## Electron affinity, band gap and ionisation energy of films with (11-20) faces that contain tellurium

I ran HSE06 calculations in VASP on 12 films with (11-20) faces that contain tellurium to get their electron affinity, band gap and ionisation energy. The table gives the results. The crystal structures were relaxed beforehand with r2SCAN, not with the method used here.

```json
[
  {"crystal": "MgTe(11-20)", "crystal structure": "wurtzite", "film": "13.8 Å", "electron affinity (eV)": 3.0, "band gap (eV)": 3.4, "ionisation energy (eV)": 6.41},
  {"crystal": "ZnHgTeSe(11-20)", "crystal structure": "P3m1", "film": "4.3 Å", "electron affinity (eV)": 3.2, "band gap (eV)": 2.9, "ionisation energy (eV)": 6.11},
  {"crystal": "Cd4Te2SeS(11-20)", "crystal structure": "R3m", "film": "4.4 Å", "electron affinity (eV)": 3.3, "band gap (eV)": 2.8, "ionisation energy (eV)": 6.13},
  {"crystal": "CdHgTeS(11-20)", "crystal structure": "P3m1", "film": "4.4 Å", "electron affinity (eV)": 3.5, "band gap (eV)": 2.7, "ionisation energy (eV)": 6.14},
  {"crystal": "ZnCd4Te4Se(11-20)", "crystal structure": "R3m", "film": "8.9 Å", "electron affinity (eV)": 3.7, "band gap (eV)": 2.2, "ionisation energy (eV)": 5.87},
  {"crystal": "Zn4HgTe5(11-20)", "crystal structure": "R3m", "film": "8.7 Å", "electron affinity (eV)": 3.5, "band gap (eV)": 2.2, "ionisation energy (eV)": 5.65},
  {"crystal": "HgCdTe2(11-20)", "crystal structure": "P3m1", "film": "11.5 Å", "electron affinity (eV)": 4.0, "band gap (eV)": 1.6, "ionisation energy (eV)": 5.61},
  {"crystal": "CdHg2Te2Se(11-20)", "crystal structure": "P3m1", "film": "9.2 Å", "electron affinity (eV)": 4.1, "band gap (eV)": 1.5, "ionisation energy (eV)": 5.62},
  {"crystal": "PbTe(11-20)", "crystal structure": "NiAs type", "film": "9.0 Å", "electron affinity (eV)": 3.7, "band gap (eV)": 1.1, "ionisation energy (eV)": 4.80},
  {"crystal": "GaHgSbTe(11-20)", "crystal structure": "R3m", "film": "6.6 Å", "electron affinity (eV)": 4.4, "band gap (eV)": 0.9, "ionisation energy (eV)": 5.26},
  {"crystal": "Sn3TeSeS(11-20)", "crystal structure": "P3m1", "film": "6.4 Å", "electron affinity (eV)": 3.9, "band gap (eV)": 0.8, "ionisation energy (eV)": 4.66},
  {"crystal": "CdPb4Te4S(11-20)", "crystal structure": "R3m", "film": "6.6 Å", "electron affinity (eV)": 4.1, "band gap (eV)": 0.8, "ionisation energy (eV)": 4.87}
]
```

There is a tendency for the band gap to be larger in crystals whose ionisation energy is higher, but it does not hold for every pair. An exception I find is CdHgTeS(11-20), whose ionisation energy (6.14 eV) is higher than that of ZnHgTeSe(11-20) (6.11 eV) while its band gap (2.7 eV) is smaller than that of ZnHgTeSe(11-20) (2.9 eV).